We report formation energy and transverse speed of sound of 9 crystals that contain tin, all computed with SevenNet-0 using SevenNet 0.13.0.

| crystal | structure | formation energy (eV/atom) | transverse speed of sound (km/s) |
|---|---|---|---|
| SiGeSn2O8 | Pm | -1.831 | 4.12 |
| BaHfSnPbO6 | P4/mmm | -2.407 | 3.12 |
| BaZr2SnO6 | Pmm2 | -2.854 | 3.11 |
| Ba2RuSnO6 | Fm-3m | -1.956 | 3.03 |
| SiGeSn2O8 | P1 | -1.785 | 2.03 |
| Zn2CdSnO4 | Pm | -1.230 | 1.84 |
| ZnSn3Te4 | Pm-3m | -0.254 | 1.59 |
| Ni3Sn2Bi2 | Cm | -0.128 | 1.35 |
| BaGa4Sn | P3m1 | -0.314 | 0.92 |

A higher transverse speed of sound tends to go with a lower formation energy. Compared with BaZr2SnO6, SiGeSn2O8 (Pm) has a higher transverse speed of sound, 4.12 km/s against 3.11 km/s, but a higher formation energy, -1.831 eV/atom against -2.854 eV/atom.